### Crystals that contain germanium: calculated elastic constant C11 and volume per atom

In the table, calculated values of the elastic constant C11 and volume per atom are given for 16 crystals that contain germanium. The calculations were performed with SevenNet 0.13.0 at the SevenNet-l3i5 level.

| crystal | structure | C11 (GPa) | volume per atom (Å³) |
|---|---|---|---|
| GePb2C | P-4m2 | 64 | 25.953 |
| GeSnSe2 | P4/mmm | 89 | 25.510 |
| Si3Ge3Sn2 | P3m1 | 93 | 25.088 |
| TaGe | zinc blende | 90 | 24.873 |
| Si3Ge2Sn | P3m1 | 115 | 23.701 |
| Zn3Si2GeP6 | P31m | 88 | 20.027 |
| PdPtGe | P-62m | 199 | 15.778 |
| NiPtGe | I-4m2 | 121 | 15.500 |
| NiPd2SiGe2 | P-4m2 | 162 | 15.203 |
| Ta3Co3SiGe2 | P-6 | 242 | 13.980 |
| Ni3PtSi2Ge2 | P4mm | 136 | 13.335 |
| HfGeN2 | R-3m | 344 | 13.132 |
| NiIrGe | P6_3/mmc | 328 | 13.108 |
| Sr2CrGeO6 | P-3m1 | 134 | 13.058 |
| LuNbGe2O8 | I-4m2 | 321 | 12.018 |
| Zn2GePbO6 | R3 | 270 | 11.470 |

Crystals with a higher elastic constant C11 tend to have a smaller volume per atom. A departure from this tendency is seen for Ta3Co3SiGe2 and Sr2CrGeO6. Although the elastic constant C11 of Ta3Co3SiGe2 (242 GPa) is higher than that of Sr2CrGeO6 (134 GPa), its volume per atom is larger, at 13.980 Å³ against 13.058 Å³. The 3 crystals that contain tin have a mean volume per atom of 24.766 Å³, while the mean for the others is 15.957 Å³. The extremes of the volume per atom are given by GePb2C with 25.953 Å³ at the upper end and by Zn2GePbO6 with 11.470 Å³ at the lower end.